We calculated the formation energy, density of states near the Fermi level and mean nearest-neighbour distance of 15 crystals that contain hafnium with LDA. The calculations were run in GPAW 26.7.0, and the results are collected in the table below.

| crystal | formation energy (eV/atom) | DOS within 0.2 eV of the Fermi level (states/eV per atom) | mean nearest-neighbour distance (Å) |
|---|---|---|---|
| Hf2Si (I4/mcm) | -0.7916 | 0.4 | 2.69 |
| HfZn6W (P4/mmm) | -0.0832 | 0.3 | 2.68 |
| Hf2Ti7 (Amm2) | 0.0152 | 0.9 | 2.65 |
| HfTaSi2 (P4/mmm) | -0.3317 | 0.5 | 2.58 |
| HfTiSi2 (P4/mmm) | -0.5142 | 0.3 | 2.57 |
| HfTaSi4 (F222) | -0.5778 | 0.2 | 2.56 |
| HfSi (Pnma) | -0.9013 | 0.2 | 2.55 |
| HfNi2 (cubic Laves) | -0.5249 | 0.7 | 2.53 |
| HfVSi2 (Pmn2_1) | -0.6480 | 0.6 | 2.47 |
| Hf2PC (R-3m) | -1.1580 | 0.3 | 2.38 |
| HfTaB2 (P4/mmm) | -0.5596 | 0.3 | 2.32 |
| Hf4BC3 (Pm-3m) | -0.8532 | 0.3 | 2.31 |
| Hf2TiC3 (Immm) | -0.9361 | 0.1 | 2.22 |
| HfTiC2 (P4/mmm) | -0.8989 | 0.2 | 2.22 |
| HfTi3CN3 (Pm-3m) | -1.8528 | 0.3 | 2.14 |

The mean nearest-neighbour distance and the formation energy tend to go together here. Where the mean nearest-neighbour distance is larger, the formation energy is mostly higher as well. One exception is Hf2Si. Its mean nearest-neighbour distance is larger than that of HfTiSi2 (2.69 Å against 2.57 Å), yet its formation energy is lower (-0.7916 eV/atom against -0.5142 eV/atom).

A mean formation energy of -1.1398 eV/atom is found for the 5 crystals that contain carbon, against -0.4917 eV/atom for all other crystals in the table. Among these crystals the formation energy is highest for Hf2Ti7 and lowest for HfTi3CN3, with values of 0.0152 eV/atom and -1.8528 eV/atom.